Computed elastic constant C11, elastic constant C12 and elastic constant C44 of crystals of space group P-3m1

We calculated elastic constant C11, elastic constant C12 and elastic constant C44 for 9 crystals of space group P-3m1. The method was PET-OMat-S and the program was UPET. The results are collected in the table below.

| crystal | C11 (GPa) | C12 (GPa) | C44 (GPa) |
|---|---|---|---|
| NiIr | 456 | 181.6 | 78.8 |
| Ta2Nb | 218 | 162.9 | 33.9 |
| Mn2Fe | 275 | 98.8 | 62.1 |
| Zr2PC | 277 | 90.7 | 94.3 |
| In2Cu9Sn | 166 | 85.1 | 27.1 |
| Mg2ZnTeSe2 | 63 | 68.6 | 13.0 |
| Ge3SeS2 | 101 | 27.9 | 52.3 |
| SrMg2SnH8 | 24 | 22.2 | 0.9 |
| Cs4CuRhC4 | 31 | 20.3 | 3.9 |

The elastic constant C44 is highest for Zr2PC (94.3 GPa) and lowest for SrMg2SnH8 (0.9 GPa). On the whole, a higher elastic constant C44 goes with a higher elastic constant C11 in this table. A few crystals may not follow this. The tendency does not hold everywhere. Take Zr2PC and NiIr. The elastic constant C44 of Zr2PC is 94.3 GPa and that of NiIr is 78.8 GPa, so Zr2PC has the higher elastic constant C44. Even so, the elastic constant C11 of Zr2PC is lower than that of NiIr, 277 GPa compared with 456 GPa.